Films with (010) faces, with computed band gap, density of states near the Fermi level, mean nearest-neighbour distance and surface energy

The table below lists the band gap, density of states near the Fermi level, mean nearest-neighbour distance and surface energy of 12 films with (010) faces, as calculated with r2SCAN in the unnamed plane-wave code.

```
crystal        crystal structure    film  band gap (eV)  DOS within 0.2 eV of the Fermi level (states/eV per atom)  mean nearest-neighbour distance (Å)  surface energy (J/m²)
W3MoSi8(010)                Cmmm   3.9 Å            0.0                                                       1.00                               2.4905                  2.561
TaW3Mo(010)                 Fmm2   6.7 Å            0.0                                                       0.83                               2.7078                  3.341
NiCu2(010)                  Immm  14.1 Å            0.0                                                       0.69                               2.4685                  2.097
HfTiSi4(010)                Amm2   7.2 Å            0.0                                                       0.66                               2.4783                  2.064
ZrHfN2(010)                 C2/m   4.8 Å            0.0                                                       0.61                               2.1047                  2.628
WMo(010)                    Pmm2  20.0 Å            0.0                                                       0.60                               2.7029                  3.276
NiIrSi2(010)              Pmc2_1   6.0 Å            0.0                                                       0.56                               2.2784                  2.898
TaNb2CN2(010)               Imm2   6.6 Å            0.0                                                       0.49                               2.1341                  1.714
TiTaAl4(010)                Amm2   7.8 Å            0.0                                                       0.46                               2.7409                  1.932
HfTaNbC3(010)               Imm2  11.2 Å            0.0                                                       0.38                               2.1911                  1.739
Cu2GeTe3(010)               Imm2   6.3 Å            0.0                                                       0.30                               2.5149                  0.345
LiNb2O5(010)                Pmmn  18.2 Å            0.0                                                       0.16                               1.8953                  0.911
```

If the crystals are compared pairwise, the one with the higher density of states near the Fermi level mostly also has the higher surface energy. An exception to this is found in W3MoSi8(010) and WMo(010). The density of states near the Fermi level of W3MoSi8(010) is higher (1.00 states/eV per atom against 0.60 states/eV per atom), yet its surface energy is lower, at 2.561 J/m² compared with 3.276 J/m². Another case of this kind is found when NiCu2(010) is compared with NiIrSi2(010). The higher density of states near the Fermi level belongs to NiCu2(010) (0.69 states/eV per atom versus 0.56 states/eV per atom), but a surface energy of 2.097 J/m² is obtained for it, which is lower than the 2.898 J/m² of NiIrSi2(010).